# Results for films with (11-20) faces: electron affinity, minimum direct gap and ionisation energy

Listed below are the electron affinity, minimum direct gap and ionisation energy of 12 films with (11-20) faces, each computed at the SCAN level with VASP. Before the properties were calculated, each structure had been relaxed at the PBE level.

| crystal | crystal structure | film | electron affinity (eV) | minimum direct gap (eV) | ionisation energy (eV) |
|---|---|---|---|---|---|
| Mg2ZnCdO4(11-20) | P3m1 | 8.4 Å | 4.1 | 1.8 | 5.87 |
| GaInAsP(11-20) | R3m | 4.1 Å | 3.6 | 2.1 | 5.54 |
| GeTe(11-20) | R3m | 16.9 Å | 4.2 | 0.7 | 4.90 |
| Al4GaP5(11-20) | R3m | 7.8 Å | 4.3 | 1.9 | 5.97 |
| CdHgTeSe(11-20) | R3m | 9.1 Å | 4.4 | 1.1 | 5.49 |
| Mg4TeSe3(11-20) | R3m | 10.8 Å | 3.3 | 2.7 | 5.94 |
| RhAgO2(11-20) | R-3m | 6.2 Å | 4.3 | 0.5 | 4.71 |
| CsNaCl2(11-20) | R-3m | 6.7 Å | 1.1 | 4.7 | 5.77 |
| Al2SbAs(11-20) | R3m | 4.2 Å | 3.7 | 2.1 | 5.60 |
| MgZnSeS(11-20) | P3m1 | 8.1 Å | 3.3 | 3.1 | 6.40 |
| Al3Sb2As(11-20) | P3m1 | 8.6 Å | 4.2 | 1.3 | 5.21 |
| Al2PN(11-20) | P3m1 | 5.2 Å | 3.8 | 2.0 | 5.61 |

Crystals with a larger minimum direct gap generally had a smaller electron affinity, although the trend was not strict. An exception was Al4GaP5(11-20), whose minimum direct gap of 1.9 eV exceeded the 0.7 eV of GeTe(11-20), while its electron affinity of 4.3 eV was larger than the 4.2 eV of GeTe(11-20). Of the crystals in the table, CdHgTeSe(11-20) had the largest electron affinity (4.4 eV) and CsNaCl2(11-20) the smallest electron affinity (1.1 eV).